## Crystals with the wurtzite structure compared by band gaps

For 13 crystals with the wurtzite structure, the band gaps were computed at the LDA level with PySCF 2.15.1. The table gives the results. All crystals entered the calculations in structures previously relaxed with r2SCAN. No calculation was needed for the mean atomic mass, which follows from the formula.

```
crystal  band gap (eV)  mean atomic mass (u)
HgSe              0.00                   140
CdTe              0.53                   120
ZnTe              1.02                    96
InAs              0.00                    95
AlSb              0.97                    74
InP               0.38                    73
GaP               1.19                    50
ZnS               1.92                    49
GaN               1.85                    42
AlN               4.35                    20
SiC               2.25                    20
LiF               7.55                    13
BN                5.09                    12
```

Along BN 5.09 eV, AlN 4.35 eV, GaN 1.85 eV, where a single element moves down its group, the band gap falls steadily. The mean atomic mass and the band gap tend to move in opposite directions. Where the mean atomic mass is higher, the band gap is mostly smaller. An exception appears between ZnTe (mean atomic mass 96 u, band gap 1.02 eV) and InP (mean atomic mass 73 u, band gap 0.38 eV). The mean atomic mass is higher for ZnTe, but its band gap is larger. The 3 crystals that contain nitrogen have a mean band gap of 3.76 eV, the others one of 1.58 eV. Band gaps calculated with LDA are usually smaller than measured ones.